Crystals that contain oxygen: computed net spin moment per atom and bulk modulus

Listed are 8 crystals that contain oxygen with their net spin moment per atom and bulk modulus, all calculated with r2SCAN+rVV10 as implemented in the unnamed plane-wave code.

| crystal | structure | net moment per atom (μB) | bulk modulus (GPa) |
|---|---|---|---|
| FeH2O2 | P-3m1 | 0.80 | 62 |
| NiH2O2 | P-3m1 | 0.40 | 74 |
| Sr2CuTeO6 | I4/m | 0.10 | 139 |
| La2MnCdO6 | R-3 | 0.30 | 159 |
| MgCoO3 | R-3 | 0.20 | 195 |
| Be3CoO4 | I-42m | 0.38 | 204 |
| MnNiO3 | R-3 | 0.20 | 221 |
| NiO | rock salt | 1.00 | 223 |

The net spin moment per atom ranges from 0.10 μB for Sr2CuTeO6 to 1.00 μB for NiO. No clear link between net spin moment per atom and bulk modulus appears among these crystals.